For 8 crystals of space group P4/nmm that contain nitrogen, I computed the density and lattice parameter a with MACE 0.3.16 at the MACE-MPA-0 level, and the results are collected in the following table. The mean atomic mass in the table is not a result of the calculations but follows from the chemical formula.

\begin{tabular}{lrrr}
\hline
crystal & density (g/cm³) & a (Å) & mean atomic mass (u) \\
\hline
SrSnN2 & 5.75 & 3.98 & 58.6 \\
CaGeBN & 4.14 & 3.72 & 34.4 \\
CaNiBN & 4.35 & 3.51 & 30.9 \\
YAlN2 & 4.89 & 3.35 & 36.0 \\
ZrInN2 & 7.54 & 3.29 & 58.5 \\
ZrTiN2 & 6.26 & 3.16 & 41.8 \\
TiCrN2 & 5.83 & 2.95 & 32.0 \\
RuWN & 14.34 & 2.80 & 99.6 \\
\hline
\end{tabular}

The lattice parameter a is largest for SrSnN2 and smallest for RuWN, with values of 3.98 Å and 2.80 Å. The table shows a general trend of smaller lattice parameters a in crystals with higher densities. The tendency does not hold for SrSnN2 and CaNiBN. The density is 5.75 g/cm³ for SrSnN2 and 4.35 g/cm³ for CaNiBN, so it is higher for SrSnN2, whereas the lattice parameter a of SrSnN2 (3.98 Å) is larger than that of CaNiBN (3.51 Å). The density does not separate SrSnN2 and TiCrN2 (5.75 g/cm³ against 5.83 g/cm³), but the lattice parameter a does, at 3.98 Å and 2.95 Å.